The following 18 films that contain lutetium are shown with minimum direct gap and ionisation energy. The calculations used PBE and were run in VASP 6.6.1.

<table>
<tr><th>crystal</th><th>crystal structure</th><th>film</th><th>minimum direct gap (eV)</th><th>ionisation energy (eV)</th></tr>
<tr><td>Lu2Sc3N5(010)</td><td>Immm</td><td>9.2 Å</td><td>0.149</td><td>3.39</td></tr>
<tr><td>LuSc2N3(010)</td><td>Immm</td><td>4.6 Å</td><td>0.464</td><td>3.13</td></tr>
<tr><td>Lu2Sc2SeO5(001)</td><td>–</td><td>12 Å, Se at the surface</td><td>0.524</td><td>4.91</td></tr>
<tr><td>Lu2Sc2SO5(001)</td><td>–</td><td>12 Å, S at the surface</td><td>1.677</td><td>5.84</td></tr>
<tr><td>CsRbLu2Se4(010)</td><td>C2/m</td><td>10.4 Å</td><td>1.841</td><td>4.04</td></tr>
<tr><td>RbLuSO(11-20)</td><td>R3m</td><td>7.4 Å</td><td>2.458</td><td>4.25</td></tr>
<tr><td>La3LuO6(11-20)</td><td>P3m1</td><td>5.8 Å</td><td>2.564</td><td>3.83</td></tr>
<tr><td>LuTiClO3(100)</td><td>C2/m</td><td>9.5 Å</td><td>2.566</td><td>6.16</td></tr>
<tr><td>LuNbO4(001)</td><td>P2_1</td><td>16.0 Å</td><td>2.620</td><td>3.83</td></tr>
<tr><td>LaLu2YO6(11-20)</td><td>–</td><td>8 Å, Y at the surface</td><td>2.844</td><td>4.43</td></tr>
<tr><td>NaLuO2(001)</td><td>I4_1/amd</td><td>7.5 Å</td><td>2.851</td><td>4.38</td></tr>
<tr><td>CsLuS2(11-20)</td><td>R-3m</td><td>4.0 Å</td><td>2.853</td><td>4.96</td></tr>
<tr><td>LaLuO3(11-20)</td><td>P3m1</td><td>3.8 Å</td><td>3.063</td><td>4.57</td></tr>
<tr><td>LuYV2O8(100)</td><td>I-4m2</td><td>3.6 Å</td><td>3.382</td><td>7.02</td></tr>
<tr><td>LaLu2AlO6(11-20)</td><td>–</td><td>8 Å, Al at the surface</td><td>3.730</td><td>6.69</td></tr>
<tr><td>LuScO3(001)</td><td>C2/m</td><td>17.6 Å</td><td>3.927</td><td>6.09</td></tr>
<tr><td>Lu2Si2O7(110)</td><td>C2/m</td><td>16.0 Å</td><td>4.035</td><td>6.54</td></tr>
<tr><td>LuF3(11-20)</td><td>P-3m1</td><td>5.8 Å</td><td>6.592</td><td>8.28</td></tr>
</table>

A larger minimum direct gap goes with a higher ionisation energy in most cases here. One exception is LuNbO4(001) against Lu2Sc2SeO5(001). LuNbO4(001) has the larger minimum direct gap (2.620 eV against 0.524 eV), but its ionisation energy is lower: 3.83 eV against 4.91 eV. NaLuO2(001) against Lu2Sc2SO5(001) is a further exception. For NaLuO2(001) the minimum direct gap is 2.851 eV, for Lu2Sc2SO5(001) it is 1.677 eV, so NaLuO2(001) has the larger minimum direct gap. The ionisation energy of NaLuO2(001) is 4.38 eV, which is lower than 5.84 eV.